### Computed band gap and effective hole mass of crystals of space group P3m1

Calculated here with PBEsol in GPAW 26.7.0: band gap and effective hole mass of 7 crystals of space group P3m1, one row per crystal. The geometries used here come from an earlier relaxation with LDA.

```
crystal     band gap (eV)  hole mass (mₑ)
Al3In3As5P            0.6           0.147
Al3Ga3As5P            1.2           0.181
Zn3TeS2               0.3           0.234
InBN2                 0.4           0.282
ScAl2InAs4            0.6           0.305
ScInN2                1.1           0.521
HfSiC2                1.1           0.793
```

At the top of the range sits HfSiC2, with an effective hole mass of 0.793 mₑ. Al3In3As5P is at the bottom with 0.147 mₑ. Knowing the effective hole mass of a crystal here says little about its band gap. Averaged over the 3 crystals that contain aluminium, the effective hole mass is 0.211 mₑ. The remaining crystals average 0.458 mₑ. Expect the PBEsol band gaps to be on the small side compared with measurement. Whether every crystal listed here can actually be made is not settled by calculations like these, and some are known only on paper.